The table below collects the bulk modulus and Grüneisen parameter of 10 crystals that contain oxygen, all of which were calculated with PBE in Quantum ESPRESSO.

| crystal | structure | bulk modulus (GPa) | Grüneisen parameter at 300 K |
|---|---|---|---|
| BeO | wurtzite | 210.7 | 1.0 |
| ZnO | rock salt | 167.7 | 2.3 |
| MgZnO2 | P4/mmm | 159.0 | 1.9 |
| MgO | rock salt | 149.4 | 1.6 |
| CaMg3O4 | Pm-3m | 132.9 | 2.0 |
| CaO | rock salt | 105.9 | 1.7 |
| SrO | rock salt | 84.9 | 1.7 |
| BaO | rock salt | 69.8 | 2.1 |
| Na2O | antifluorite | 45.5 | 1.5 |
| K2O | antifluorite | 28.1 | 1.7 |

For the crystals considered here, knowing the bulk modulus says little about the Grüneisen parameter, as no consistent relation between them can be seen.